The table summarizes PBE results from SIESTA 5.4.2 for the work function, maximum atomic spin moment and density of states near the Fermi level of 10 films with (001) faces that contain cobalt. The geometries were taken from an earlier relaxation carried out with PBEsol.

| crystal | crystal structure | film | work function (eV) | max. spin moment of an atom (μB) | DOS within 0.2 eV of the Fermi level (states/eV per atom) |
|---|---|---|---|---|---|
| Co2Cu(001) | P2/m | 6.1 Å | 4.87 | 1.7 | 0.962 |
| CoCu(001) | P2/m | 18.2 Å | 4.75 | 1.7 | 0.843 |
| FeCo(001) | Imma | 7.9 Å | 4.66 | 2.8 | 0.740 |
| CoCu3(001) | Cmcm | 7.0 Å | 4.41 | 1.7 | 0.826 |
| CoRuSi2(001) | P2_1 | 13.7 Å | 4.41 | 0.6 | 0.508 |
| Co3Cu2(001) | C2/m | 7.9 Å | 4.06 | 1.7 | 1.010 |
| Co(001) | Fd-3m | 4.3 Å | 3.95 | 1.8 | 1.326 |
| MnCoSi(001) | Pnma | 10.2 Å | 3.93 | 3.7 | 0.773 |
| Mn2CoO3(001) | Immm | 4.5 Å | 3.43 | 4.5 | 0.706 |
| Fe2CoO3(001) | I4/mmm | 6.3 Å | 3.39 | 3.7 | 0.843 |

The maximum atomic spin moment spans from 0.6 μB for CoRuSi2(001) up to 4.5 μB for Mn2CoO3(001). Broadly, crystals with a larger work function tend to have a smaller maximum atomic spin moment. FeCo(001) does not fit this tendency: its work function is larger than that of Co3Cu2(001) (4.66 eV against 4.06 eV), yet its maximum atomic spin moment is larger (2.8 μB against 1.7 μB). The tendency fails for Co2Cu(001) and CoRuSi2(001) too. Here Co2Cu(001) is the one with the larger work function, 4.87 eV as opposed to 4.41 eV, while its maximum atomic spin moment is larger than that of CoRuSi2(001) (1.7 μB and 0.6 μB). The work function of Co(001), 3.95 eV, is close to that of MnCoSi(001), 3.93 eV. Their maximum atomic spin moment values, however, are clearly apart (1.8 μB for Co(001) and 3.7 μB for MnCoSi(001)). Splitting the table helps here: the 4 crystals that contain copper average 1.7 μB in maximum atomic spin moment, the remaining ones 2.9 μB.